Listed below are the density of states near the Fermi level and Fermi velocity of 13 crystals of space group P6/mmm. All values were obtained from calculations with LDA in FLEUR MaX-R8.1. All calculations were performed on structures previously relaxed with PBEsol.

```
crystal  DOS within 0.2 eV of the Fermi level (states/eV per atom)  mean Fermi velocity (×10⁵ m/s)
LiAg2                                                        0.283                          11.104
LiCd2                                                        0.291                          10.336
LiCu2                                                        0.280                           9.836
NbB2                                                         0.340                           8.241
LuB2                                                         0.290                           6.862
ZrP2                                                         0.601                           6.814
YGa2                                                         0.415                           6.323
SrAl2                                                        0.546                           6.191
ScB2                                                         0.310                           5.975
TiP2                                                         0.780                           5.117
TiC2                                                         0.347                           4.904
LaAg2                                                        0.879                           4.089
Hf                                                           0.836                           3.582
```

Crystals with a higher density of states near the Fermi level mostly have a lower Fermi velocity. ZrP2 and ScB2 run against this tendency. Although ZrP2 has the higher density of states near the Fermi level (0.601 states/eV per atom, compared with 0.310 states/eV per atom for ScB2), its Fermi velocity of 6.814 ×10⁵ m/s is higher than the 5.975 ×10⁵ m/s of ScB2. Similarly, the tendency is not reproduced in the comparison of SrAl2 with TiC2. Of the two, SrAl2 has the higher density of states near the Fermi level (0.546 states/eV per atom, compared with 0.347 states/eV per atom for TiC2), while its Fermi velocity (6.191 ×10⁵ m/s) is higher than that of TiC2 (4.904 ×10⁵ m/s).